### Surface energy and mean nearest-neighbour distance of films that contain tellurium

Below are 8 films that contain tellurium with their surface energy and mean nearest-neighbour distance, calculated with PET-MAD-S 1.6 using UPET.

```
crystal           crystal structure    film  surface energy (J/m²)  mean nearest-neighbour distance (Å)
FeTe2(001)                     Pnnm   7.8 Å                    1.1                                2.460
Zn5Te4Se(010)                    Cm   8.5 Å                    0.4                                2.529
Hg5Te3Se2(11-20)                R3m   4.6 Å                    0.2                                2.674
Hg2TeSe(11-20)                 P3m1   6.9 Å                    0.2                                2.674
Ge2BiSbTe5(010)                  Cm   6.1 Å                    0.1                                2.783
HgTe(110)               zinc blende  11.5 Å                    0.2                                2.802
CdTe(10-10)                wurtzite   4.0 Å                    0.2                                2.764
CdHgTeSe(11-20)                P3m1   4.5 Å                    0.2                                2.636
```

HgTe(110) has the largest mean nearest-neighbour distance in the table, at 2.802 Å. FeTe2(001) has the smallest mean nearest-neighbour distance, at 2.460 Å. Crystals with a larger mean nearest-neighbour distance tend to have a lower surface energy. HgTe(110) and Ge2BiSbTe5(010) go against this. HgTe(110) has the larger mean nearest-neighbour distance (2.802 Å against 2.783 Å), yet its surface energy is higher (0.2 J/m² against 0.1 J/m²).